The following table contains 12 crystals that contain germanium. For each, the mean nearest-neighbour distance, formation energy and maximum zone-centre phonon frequency without LO shift were computed with PET-OMat-S in UPET 0.3.1.

\begin{tabular}{lrrr}
\hline
crystal & mean nearest-neighbour distance (Å) & formation energy (eV/atom) & max. phonon at Γ, no LO shift (cm⁻¹) \\
\hline
Nb2Si2Ge3C (Fmm2) & 2.1875 & 0.2596 & 743 \\
Si7Ge8C (Cm) & 2.2983 & 0.1291 & 652 \\
CoNiSi2Ge2 (R3m) & 2.3827 & -0.2553 & 327 \\
Ni2PtSi2Ge (Pm) & 2.4069 & -0.3759 & 385 \\
Si7Ge2Pb (R3m) & 2.4123 & 0.1585 & 457 \\
Ni2Pd4Ge3 (Amm2) & 2.4948 & -0.3837 & 258 \\
SiGe2Sn (P3m1) & 2.5138 & 0.0997 & 365 \\
Ru6GeSn (R-3m) & 2.5402 & 0.1780 & 287 \\
Co2MoGe (Heusler) & 2.5472 & 0.0796 & 190 \\
Si2GeSn5 (Cm) & 2.6671 & 0.1109 & 314 \\
GeSnPb3 (Cm) & 2.8034 & 0.2210 & 211 \\
GeSn2Pb3 (P3m1) & 2.8422 & 0.1930 & 185 \\
\hline
\end{tabular}

- In general, the maximum zone-centre phonon frequency without LO shift is lower where the mean nearest-neighbour distance is larger, with some exceptions.
- The tendency does not hold for Si7Ge2Pb and CoNiSi2Ge2: with 2.4123 Å the mean nearest-neighbour distance of Si7Ge2Pb is larger than the 2.3827 Å of CoNiSi2Ge2, while the maximum zone-centre phonon frequency without LO shift of Si7Ge2Pb, 457 cm⁻¹, is higher than that of CoNiSi2Ge2, 327 cm⁻¹.
- At the two ends of the range in mean nearest-neighbour distance are Nb2Si2Ge3C, with 2.1875 Å, and GeSn2Pb3, with 2.8422 Å.